### Density, effective hole mass and lattice parameter a for a set of crystals of space group Pnma that contain bromine

For 12 crystals of space group Pnma that contain bromine, density, effective hole mass and lattice parameter a were computed at the r2SCAN level using VASP and are summarized in the table.

| crystal | density (g/cm³) | hole mass (mₑ) | a (Å) |
|---|---|---|---|
| CaInBr3 | 3.88 | 1.2 | 10.009 |
| CsSrBr3 | 3.89 | 1.4 | 9.877 |
| Cs2ZnBr4 | 4.00 | 1.1 | 10.304 |
| CsBaBr3 | 4.05 | 1.8 | 8.658 |
| MgInBr3 | 4.29 | 1.0 | 9.603 |
| CsSnBr3 | 4.36 | 1.3 | 9.661 |
| KPbBr3 | 4.80 | 1.9 | 8.560 |
| RbPbBr3 | 4.91 | 1.5 | 9.539 |
| CsPbBr3 | 5.01 | 1.6 | 9.847 |
| InCdBr3 | 5.01 | 2.4 | 9.681 |
| BiSeBr | 6.37 | 1.4 | 8.077 |
| TlPbBr3 | 6.39 | 0.8 | 8.451 |

Effective hole mass and density show no systematic correlation here. Among the listed crystals, effective hole mass is largest for InCdBr3 (2.4 mₑ) and smallest for TlPbBr3 (0.8 mₑ).